The table lists the lattice parameter b, formation energy and lattice parameter a of 9 crystals of space group P2, calculated with LAK in VASP.

```
crystal    b (Å)  formation energy (eV/atom)  a (Å)
TaNbIn2O8   5.86                       −2.68   4.90
NbIn2SbO8   5.83                       −2.24   4.89
NbVIn2O8    5.80                       −2.45   4.85
ZrTiWSi6    6.60                       −0.31   4.80
HfTiWSi6    6.58                       −0.30   4.78
GeSn3O8     5.67                       −1.96   4.66
WMoSi4      6.61                       −0.25   4.60
Ti3GeO8     5.50                       −3.00   4.53
Si3GeO8     5.13                       −2.53   4.15
```

The highest formation energy in the table belongs to WMoSi4 (−0.25 eV/atom). The lowest belongs to Ti3GeO8 (−3.00 eV/atom). A larger lattice parameter b is, for the most part, accompanied by a higher formation energy. The tendency does not hold for TaNbIn2O8 and GeSn3O8. Although TaNbIn2O8 has a larger lattice parameter b (5.86 Å, against 5.67 Å for GeSn3O8), its formation energy of −2.68 eV/atom is lower than the −1.96 eV/atom of GeSn3O8.